This table records the change in volume per atom, substitution energy and distance to the site's neighbours obtained for 15 point defects in crystals that contain nitrogen. All values were calculated with PET-OMat-S in UPET.

| crystal | crystal structure | defect | change in volume (%) | substitution energy (eV) | mean distance to neighbours (Å) |
|---|---|---|---|---|---|
| ScAlN2 | Cm | Fe-doped, +1.5% biaxial strain in the (10-10) plane, cell of 36 atoms | 0.361 | 3.4 | 2.03 |
| Li3N | P6/mmm | Ni-doped, cell of 32 atoms | -1.719 | 1.4 | 2.13 |
| ZrN | rock salt | Ti-doped, cell of 32 atoms | -1.142 | 0.4 | 2.25 |
| Hf4C3N | R-3m | B-doped, cell of 32 atoms | 0.714 | 1.3 | 2.34 |
| ZnSiN2 | Pna2_1 | B-doped, cell of 32 atoms | -2.359 | 2.2 | 1.62 |
| V3Sb3N8 | R3 | Ge-doped, cell of 28 atoms | 8.315 | 1.5 | 2.39 |
| AlN | wurtzite | Ge-doped, cell of 48 atoms | 3.845 | 8.0 | 2.29 |
| AlIn3PN3 | P3m1 | Sn-doped, cell of 32 atoms | 0.272 | 0.7 | 2.13 |
| HfN | rock salt | Ru-doped, cell of 32 atoms | -0.256 | 4.4 | 2.32 |
| GaAlN2 | Cm | C-doped, cell of 24 atoms | 1.516 | 4.1 | 1.95 |
| InN | zinc blende | Se-doped, cell of 32 atoms | 4.264 | -0.2 | 2.60 |
| Si2GeN4 | Pm | Ce-doped, cell of 28 atoms | 6.092 | 2.7 | 2.14 |
| HfTi2CN2 | P-3m1 | W-doped, cell of 24 atoms | 0.253 | 2.5 | 2.20 |
| Sc5InN6 | Cmmm | Mn-doped, cell of 24 atoms | -2.192 | 4.0 | 2.18 |
| In5P3N2 | R3m | Ru-doped, cell of 30 atoms | -2.170 | 0.5 | 1.88 |

The calculated substitution energy was highest for Ge-doped AlN (8.0 eV) and lowest for Se-doped InN (-0.2 eV). No clear relation between substitution energy and distance to the site's neighbours was seen in this table. Averaged over the 4 crystals that contain aluminium, the substitution energy was 4.0 eV. For the remaining crystals the mean was 1.9 eV. Each defect was neutral, and its energy was calculated for atoms exchanged with the pure elements.